### Crystals that contain selenium: calculated band gap and formation energy

For 18 crystals that contain selenium, the band gap and formation energy were calculated with r2SCAN in GPAW and are given in the table.

| crystal | structure | band gap (eV) | formation energy (eV/atom) |
|---|---|---|---|
| WMoSe6 | P4mm | 0.00 | 0.07 |
| Ga2TeSe | P4/mmm | 0.00 | 0.05 |
| Hg2Pb2Te3Se | Fmm2 | 0.26 | -0.23 |
| CoSe2 | Pa-3 | 0.00 | -0.26 |
| Pd4SeS7 | R3 | 0.00 | -0.28 |
| NaCu4Se3 | P4/mmm | 0.00 | -0.38 |
| GaCuSiSe4 | Ama2 | 0.00 | -0.49 |
| In2Se3 | R-3c | 0.00 | -0.65 |
| Zn6Te4SeS | C222 | 1.63 | -0.66 |
| Cd4TeSe2S | Pmm2 | 0.82 | -0.71 |
| BeCd5Se3S3 | P3m1 | 1.21 | -0.74 |
| Cd3SeS2 | Imm2 | 1.27 | -0.80 |
| Mg2Cd2Te3Se | Fmm2 | 1.91 | -0.88 |
| Na3AsSe3 | R3c | 1.99 | -0.94 |
| Ba3CaRu2Se9 | P-3m1 | 0.00 | -1.10 |
| MgZnSe2 | Cm | 2.62 | -1.15 |
| Mg2CdSe2S | Imm2 | 2.63 | -1.27 |
| Ca4As2Se | P-6m2 | 0.38 | -1.29 |

The mean band gap is 2.39 eV for the 3 crystals that contain magnesium and 0.50 eV for the others. Most crystals with a larger band gap show a lower formation energy. The tendency does not hold for Zn6Te4SeS and Ba3CaRu2Se9. Although Zn6Te4SeS has a larger band gap, 1.63 eV against 0.00 eV, its formation energy of -0.66 eV/atom is higher than the -1.10 eV/atom of Ba3CaRu2Se9. The tendency likewise fails for Mg2Cd2Te3Se and Ca4As2Se. With 1.91 eV, Mg2Cd2Te3Se exceeds Ca4As2Se (0.38 eV) in band gap, yet the formation energy of Mg2Cd2Te3Se (-0.88 eV/atom) is higher than that of Ca4As2Se (-1.29 eV/atom).